# Computed maximum atomic spin moment and band gap across crystals that contain manganese

For 7 crystals that contain manganese, we calculated the maximum atomic spin moment and band gap using PBE+U as implemented in VASP, and the results are collected here. The crystal structures were relaxed beforehand with r2SCAN. We list the mean atomic mass for reference. It follows from the formula.

```
crystal               max. spin moment of an atom (μB)  mean atomic mass (u)  band gap (eV)
MnGaTe2I (P2/m)                                   4.53                 101.4          0.000
La2Mn2Se2O3 (I4/mmm)                              4.52                  66.0          1.923
MnGaS2I (P2/m)                                    4.49                  63.1          0.811
BaMnO3 (P6_3/mmc)                                 3.01                  48.1          1.844
BaSrMn2O6 (P-6m2)                                 3.00                  43.1          1.773
BaSrMn2O6 (P-3m1)                                 3.01                  43.1          1.773
SrMnO3 (P6_3/mmc)                                 3.00                  38.1          1.664
```

With almost equal maximum atomic spin moments of 4.53 μB and 4.49 μB, MnGaTe2I and MnGaS2I still differ clearly in mean atomic mass: 101.4 u against 63.1 u. The maximum atomic spin moment and the mean atomic mass broadly rise together: where the maximum atomic spin moment is larger, the mean atomic mass is mostly higher. For the 3 crystals that contain strontium, the maximum atomic spin moment averages 3.00 μB. The other crystals average 4.14 μB.